Results for films that contain oxygen: minimum direct gap and electron affinity

Calculations with LDA in Quantum ESPRESSO 7.5 give the minimum direct gap and electron affinity of 8 films that contain oxygen, collected in the table.

```
crystal          crystal structure    film  minimum direct gap (eV)  electron affinity (eV)
AgTcO4(001)                 I4_1/a   8.3 Å                      1.0                   6.099
SnO2(100)                 I4_1/amd   6.0 Å                      1.4                   5.549
GeO2(0001)                  P3_121  11.2 Å                      3.1                   5.470
TiO2(010)                     Pbcn  10.9 Å                      2.7                   4.777
Cu2O(111)                    Pn-3m   9.7 Å                      0.6                   4.495
ScZnAlO4(11-20)                R3m   6.4 Å                      3.3                   3.164
YClO(101)                   P4/nmm   9.9 Å                      4.3                   2.467
Na2SO4(010)                   Fddd   4.8 Å                      4.7                   2.040
```

Crystals with a larger electron affinity tend to have a smaller minimum direct gap. SnO2(100) departs from this trend: its electron affinity of 5.549 eV exceeds the 4.495 eV of Cu2O(111), yet its minimum direct gap of 1.4 eV is larger than the 0.6 eV of Cu2O(111). SnO2(100) and GeO2(0001) have nearly the same electron affinity (5.549 eV and 5.470 eV) but clearly different minimum direct gaps (1.4 eV and 3.1 eV). The largest minimum direct gap belongs to Na2SO4(010) (4.7 eV), the smallest to Cu2O(111) (0.6 eV).